### Computed volume per atom, band gap and density for crystals of four elements

Using VASP, the volume per atom, band gap and density were calculated at the r2SCAN+rVV10 level for 17 crystals of four elements, and the values are summarised in the following table.

| crystal | structure | volume per atom (Å³) | band gap (eV) | density (g/cm³) |
|---|---|---|---|---|
| CaMgC2O6 | R-3 | 10.50 | 5.77 | 2.92 |
| ScAl4GaN6 | P3m1 | 11.17 | 3.00 | 3.80 |
| LaNbPb2O6 | Pmm2 | 17.03 | 2.07 | 7.24 |
| Al2GaAs2P | P3m1 | 21.86 | 1.59 | 3.86 |
| LiHf2BiO6 | Fm-3m | 13.35 | 1.42 | 8.32 |
| Pb4Bi4Te5Se5 | Pm | 31.77 | 0.85 | 7.83 |
| YAlIn2N4 | P2/m | 12.12 | 0.76 | 6.88 |
| La2FeBiO6 | R-3 | 14.32 | 0.68 | 7.40 |
| GeBiSbTe4 | R-3m | 31.89 | 0.59 | 6.80 |
| BiAsTe2S | R3m | 28.62 | 0.46 | 6.63 |
| Sc2InBN4 | Cmmm | 10.68 | 0.24 | 5.28 |
| HfSnTe2Se2 | Pm | 29.67 | 0.00 | 6.63 |
| TiTaNb5N7 | I4mm | 10.72 | 0.00 | 8.75 |
| In3Ge2BiTe8 | Pm | 30.68 | 0.00 | 6.65 |
| Ga2InSbAs2 | P3m1 | 26.47 | 0.00 | 5.50 |
| GeSnSb2Te5 | R3m | 31.81 | 0.00 | 6.22 |
| HfTiSiGe | Pmmm | 16.66 | 0.00 | 8.15 |

Values of the density range from 2.92 g/cm³ for CaMgC2O6 to 8.75 g/cm³ for TiTaNb5N7. For the crystals in the table, the band gap and the density appear to be unrelated. Crystals that contain gallium, of which there are 3, show a mean density of 4.39 g/cm³, against 6.84 g/cm³ for the rest of the table.